## Formation energy, volume per atom and density for crystals of space group R3

This table holds calculated formation energy, volume per atom and density of 9 crystals of space group R3. Method: PBEsol, program: VASP. The mean atomic mass follows directly from the composition and was not calculated.

```
crystal,formation energy (eV/atom),volume per atom (Å³),density (g/cm³),mean atomic mass (u)
TiMnAl2O6,-2.752,9.554,4.39,25.3
TiAl2GaO6,-2.722,9.386,4.73,26.8
LaAlBi2O6,-2.191,14.164,7.97,68.0
Li2TaOsO6,-2.041,10.323,7.74,48.1
In2CdGeO6,-1.579,12.051,7.04,51.1
TiRu2BiO6,-1.469,11.537,7.99,55.5
Co3IrSi4,-0.696,11.312,8.83,60.2
Li2TaOsS6,-0.671,17.172,5.58,57.7
In8Sb7As,-0.024,30.482,6.28,115.4
```

Formation energy ranges from -2.752 eV/atom for TiMnAl2O6 to -0.024 eV/atom for In8Sb7As. Where the volume per atom is larger, the formation energy is usually higher too.

The trend fails for LaAlBi2O6 against Co3IrSi4. Volume per atom: 14.164 Å³ and 11.312 Å³. Formation energy: -2.191 eV/atom and -0.696 eV/atom. So LaAlBi2O6 has the larger volume per atom, yet its formation energy is lower. Mean formation energy: -2.126 eV/atom for the 6 crystals that contain oxygen, -0.464 eV/atom for the rest.